We computed densities of states near the Fermi level with PBE in GPAW for 13 crystals of space group Imm2, and the table gives the results. The mean atomic mass simply comes from the formula and is not an output of the calculations.

| crystal | DOS within 0.2 eV of the Fermi level (states/eV per atom) | mean atomic mass (u) |
|---|---|---|
| Ti2CN | 0.66 | 30.4 |
| NaGaCuS3 | 0.44 | 42.1 |
| B5Sb3N2 | 0.11 | 44.7 |
| Ge2C | 0.07 | 52.4 |
| ZrHf2Ti2N5 | 0.40 | 61.4 |
| Zr2HfCN2 | 0.29 | 66.8 |
| SrZn2Ga2 | 0.36 | 71.6 |
| NbW3C4 | 0.39 | 86.6 |
| HfTa3NbC5 | 0.29 | 87.4 |
| VNiPt | 0.84 | 101.6 |
| BaSrSb | 0.46 | 115.6 |
| BiSbTe2Se | 0.65 | 133.0 |
| GeSn2Pb3 | 0.25 | 155.3 |

The density of states near the Fermi level runs from 0.07 states/eV per atom for Ge2C up to 0.84 states/eV per atom for VNiPt. Sorting the table by mean atomic mass does not bring the density of states near the Fermi level into any clear order.